# How films with (10-10) faces that contain oxygen compare in band gap, mean nearest-neighbour distance and electron affinity

The band gap, mean nearest-neighbour distance and electron affinity shown for these 12 films with (10-10) faces that contain oxygen are calculated values, obtained with r2SCAN in VASP.

| crystal | crystal structure | film | band gap (eV) | mean nearest-neighbour distance (Å) | electron affinity (eV) |
|---|---|---|---|---|---|
| MgO(10-10) | wurtzite | 8.6 Å | 3.48 | 1.9145 | 2.180 |
| YAuO2(10-10) | P6_3/mmc | 12.2 Å | 3.01 | 2.0680 | 2.619 |
| GaSiO3(10-10) | P-31m | 8.1 Å | 3.76 | 1.7321 | 3.985 |
| MgZnO2(10-10) | R-3m | 3.5 Å | 1.92 | 1.9763 | 3.678 |
| KAlMo2O8(10-10) | P-3m1 | 9.7 Å | 0.65 | 1.8086 | 5.957 |
| SiO2(10-10) | R32 | 4.6 Å | 4.44 | 1.6017 | 2.958 |
| AlInO3(10-10) | P6_3/mmc | 11.4 Å | 1.84 | 1.9089 | 3.871 |
| ZnO(10-10) | wurtzite | 11.4 Å | 1.26 | 1.9218 | 4.621 |
| LiGaPb2O6(10-10) | P-31m | 18.7 Å | 0.35 | 1.9951 | 6.244 |
| HfGeO4(10-10) | P6_3mc | 5.2 Å | 1.58 | 1.7667 | 4.297 |
| HfSiO4(10-10) | P6_3mc | 5.1 Å | 5.27 | 1.6852 | 2.693 |
| ScAl2GaO6(10-10) | P-3m1 | 8.2 Å | 3.02 | 1.8573 | 3.383 |

Across the table, electron affinities run from 2.180 eV for MgO(10-10) to 6.244 eV for LiGaPb2O6(10-10). Crystals with a larger band gap tend to have a smaller electron affinity.

GaSiO3(10-10) and YAuO2(10-10) do not fit the pattern. The band gap of GaSiO3(10-10), 3.76 eV, is larger than that of YAuO2(10-10), 3.01 eV, but its electron affinity is larger: 3.985 eV versus 2.619 eV. SiO2(10-10) and MgO(10-10) break the pattern as well. At 4.44 eV, SiO2(10-10) has the larger band gap of the two, compared with 3.48 eV for MgO(10-10), and its electron affinity is nevertheless larger, at 2.958 eV against 2.180 eV.